Using VASP 6.6.1 and PBEsol, we obtained the Poisson's ratio, longitudinal speed of sound, volume per atom and transverse speed of sound of 9 crystals that contain lanthanum, listed in the table that follows.

| crystal | Poisson's ratio | longitudinal speed of sound (km/s) | volume per atom (Å³) | transverse speed of sound (km/s) |
|---|---|---|---|---|
| LaRuC (P4/nmm) | 0.268 | 3.855 | 18.80 | 2.2 |
| LaTaSi2O8 (I-4m2) | 0.334 | 7.013 | 11.75 | 3.5 |
| K3La2YTe6 (C2/m) | 0.257 | 3.230 | 36.57 | 1.8 |
| LaIr2 (cubic Laves) | 0.335 | 4.340 | 18.58 | 2.2 |
| La3ScP4 (Pm-3m) | 0.253 | 5.391 | 24.83 | 3.1 |
| LaZnPd2 (P6_3/mmc) | 0.349 | 3.974 | 19.70 | 1.9 |
| LaAlSe3 (cubic perovskite) | 0.286 | 4.635 | 23.24 | 2.5 |
| Ba2LaNbO6 (C2/m) | 0.351 | 5.439 | 15.80 | 2.6 |
| LaP (NiAs type) | 0.282 | 4.840 | 27.48 | 2.7 |

The volume per atom and the Poisson's ratio largely run against each other here: a larger volume per atom usually comes with a lower Poisson's ratio. LaZnPd2 and LaTaSi2O8 run against this pattern. LaZnPd2 has the larger volume per atom (19.70 Å³ vs. 11.75 Å³), and still its Poisson's ratio, 0.349, is higher than the 0.334 found for LaTaSi2O8.